Calculations with PBE in VASP give the densities of states near the Fermi level for the 8 crystals that contain iridium in the table below. The crystal structures used here had been relaxed beforehand with PBEsol. The mean atomic mass is not a result of the calculations. It follows directly from the formula of each crystal.

| crystal | DOS within 0.2 eV of the Fermi level (states/eV per atom) | mean atomic mass (u) |
|---|---|---|
| RhIr (P-3m1) | 1.4 | 148 |
| RhIr3 (P-6m2) | 1.3 | 170 |
| PtIr3 (Pmmn) | 1.1 | 193 |
| CoIr (P-3m1) | 1.0 | 126 |
| Ir3Ru4 (R-3m) | 0.9 | 140 |
| Ir2SiGe (P2_1/m) | 0.5 | 121 |
| IrSi (Pnma) | 0.4 | 110 |
| PdIrSiGe (Pm) | 0.2 | 100 |

- If we compare two crystals, the one with the higher density of states near the Fermi level will in most cases also have the higher mean atomic mass.
- One exception: RhIr has a higher density of states near the Fermi level than PtIr3 (1.4 states/eV per atom against 1.1 states/eV per atom), while its mean atomic mass is lower (148 u against 193 u).
- Of all the crystals in the table, RhIr has the highest density of states near the Fermi level, 1.4 states/eV per atom, and PdIrSiGe the lowest, 0.2 states/eV per atom.